# Computed volume per atom and shear modulus of crystals that contain aluminium

Here are 11 crystals that contain aluminium with their volume per atom and shear modulus. None of these numbers were measured. They come from PET-OMat-S calculations run in UPET 0.3.1.

```
crystal	volume per atom (Å³)	shear modulus (GPa)
Al4TeSeS2 (Pm)	27.0	15.01
AlGa3SbAs3 (R3m)	25.3	35.94
Al5Ga4In3As12 (P1)	25.0	34.23
AlGa3SbAsP2 (Aem2)	23.6	39.25
YZr2Al3Ni3 (Cm)	16.7	50.85
LuAlNiRe (F-43m)	15.9	40.92
Al10WMo (P312)	15.4	100.78
Al4Ga3As2N5 (R3m)	14.1	41.80
Al5CoPt3Ru (Amm2)	13.8	59.86
Al2CoRu (P2_1)	13.2	67.65
Mg2VAlO6 (Cc)	11.8	48.80
```

Al4TeSeS2 has the largest volume per atom in the table, at 27.0 Å³. Mg2VAlO6 has the smallest, at 11.8 Å³. The volume per atom and the shear modulus tend to move in opposite directions. Where the volume per atom is larger, the shear modulus is usually lower. Al10WMo and Mg2VAlO6 go against the trend. The volume per atom is 15.4 Å³ for Al10WMo and 11.8 Å³ for Mg2VAlO6. But the shear modulus is 100.78 GPa for Al10WMo and 48.80 GPa for Mg2VAlO6, so it is higher for Al10WMo. Group the crystals by whether they contain arsenic. The 4 that do have a mean volume per atom of 22.0 Å³. The others have 16.3 Å³.